**Table of maximum atomic spin moment, minimum optical phonon frequency and degree of spin polarisation near the Fermi level for crystals of two elements**

The maximum atomic spin moment, minimum optical phonon frequency and degree of spin polarisation near the Fermi level given below were computed for 8 crystals of two elements at the optB88-vdW level, with SIESTA 5.4.2 used for all runs.

| crystal | structure | max. spin moment of an atom (μB) | min. optical phonon at Γ (cm⁻¹) | degree of spin polarisation (%) |
|---|---|---|---|---|
| MnAu2 | I4/mmm | 4.017 | 107 | 7 |
| FePt3 | Cu3Au type | 3.213 | 98 | 44 |
| FePt | P4/mmm | 2.932 | 153 | 44 |
| CrTe2 | P-3m1 | 2.818 | 105 | 42 |
| NiPt3 | Cu3Au type | 0.756 | 117 | 44 |
| CrPt3 | Cu3Au type | 2.786 | 115 | 55 |
| CrS2 | P-3m1 | 2.325 | 186 | 82 |
| CrSe2 | P-3m1 | 2.576 | 138 | 63 |

A higher degree of spin polarisation near the Fermi level mostly goes together with a higher minimum optical phonon frequency in this table. Exceptions exist, such as FePt3 compared with MnAu2. The degree of spin polarisation near the Fermi level of FePt3 (44 %) is higher than that of MnAu2 (7 %), but its minimum optical phonon frequency (98 cm⁻¹) is lower than 107 cm⁻¹.

This is also observed for CrPt3 and FePt. Here, CrPt3 is found to have the higher degree of spin polarisation near the Fermi level of the two (55 %, against 44 % for FePt), but a minimum optical phonon frequency of 115 cm⁻¹, which is lower than the 153 cm⁻¹ of FePt. Of all entries, CrS2 has the highest minimum optical phonon frequency, at 186 cm⁻¹, while FePt3 has the lowest minimum optical phonon frequency, at 98 cm⁻¹.